# Calculated elastic constant C13, Debye temperature and maximum zone-centre phonon frequency without LO shift of crystals that contain tantalum

The table lists the elastic constant C13, Debye temperature and maximum zone-centre phonon frequency without LO shift of 10 crystals that contain tantalum. All values were calculated with MACE-MPA-0 in MACE 0.3.16.

| crystal | structure | C13 (GPa) | elastic Debye temperature (K) | max. phonon at Γ, no LO shift (cm⁻¹) |
|---|---|---|---|---|
| Ta3SnSe6 | P6_3/mcm | 32.1 | 230.7 | 241 |
| TiTa2Ru3 | P4/mmm | 172.7 | 305.6 | 259 |
| Hf3Ta2Al3 | P6_3/mcm | 83.2 | 288.2 | 295 |
| Ta2WN3 | P3 | 203.4 | 338.3 | 479 |
| HfTaAlC | P-6m2 | 98.8 | 399.4 | 498 |
| TaNbC | P3m1 | 166.8 | 421.1 | 560 |
| TiTaNb2C4 | P4/mmm | 150.7 | 717.0 | 568 |
| Ta2VSiC2 | I4mm | 136.4 | 445.0 | 573 |
| TaCrMo2N4 | P3m1 | 248.4 | 621.9 | 576 |
| TaSi2C3 | P3m1 | 116.6 | 508.8 | 785 |

Where the Debye temperature is higher, the maximum zone-centre phonon frequency without LO shift is usually higher too. TiTaNb2C4 and TaSi2C3 go against this tendency. The Debye temperature of TiTaNb2C4 is higher, at 717.0 K against 508.8 K. Yet its maximum zone-centre phonon frequency without LO shift is lower, at 568 cm⁻¹ against 785 cm⁻¹.

TiTaNb2C4 has the highest Debye temperature in the table, at 717.0 K. Ta3SnSe6 has the lowest, at 230.7 K. Of the crystals in the table, 5 contain carbon. For these, the Debye temperature averages 498.3 K. For the rest, it averages 356.9 K.